## Calculated band gap and ionisation energy in films with (100) faces

Calculations with PBEsol in VASP gave band gap and ionisation energy for 14 films with (100) faces. The table collects the results.

| crystal | crystal structure | film | band gap (eV) | ionisation energy (eV) |
|---|---|---|---|---|
| Cs5Sr2Sb3(100) | I4/mmm | 11.7 Å | 0.2 | 2.12 |
| LuYSc3N5(100) | – | 10 Å, Lu at the surface | 0.2 | 3.38 |
| KCdSb(100) | P4/nmm | 14.4 Å | 0.4 | 3.25 |
| Al5SbAs4(100) | I-4m2 | 8.2 Å | 0.7 | 5.01 |
| CsRbO2(100) | Imm2 | 6.3 Å | 0.7 | 1.98 |
| Si3Ge2Sn(100) | Imm2 | 8.0 Å, H-capped | 0.8 | 4.40 |
| AlGa2SbAs2(100) | Pmn2_1 | 8.2 Å | 0.8 | 4.94 |
| GaInN2(100) | Pmn2_1 | 6.7 Å | 0.9 | 5.56 |
| YSc2InN4(100) | I-4m2 | 9.2 Å | 1.0 | 3.76 |
| Si3GeSn2(100) | Imm2 | 4.1 Å, H-capped | 1.4 | 4.85 |
| Sr2ScVO6(100) | I4/m | 5.5 Å | 2.1 | 5.66 |
| CsPbBr3(100) | I4/mcm | 16.2 Å | 2.1 | 5.77 |
| Cs2SnBrCl5(100) | I4mm | 11.1 Å | 2.4 | 6.99 |
| BaIF(100) | P4/nmm | 4.6 Å | 4.2 | 6.42 |

The mean band gap is 0.5 eV for crystals that contain antimony. There are 4 of them. The remaining crystals average 1.6 eV. Crystals with a higher ionisation energy mostly have a larger band gap as well. The rule has exceptions. One exception is Al5SbAs4(100). Its ionisation energy of 5.01 eV exceeds the 3.76 eV of YSc2InN4(100). Its band gap, 0.7 eV, is nevertheless smaller than the 1.0 eV of YSc2InN4(100).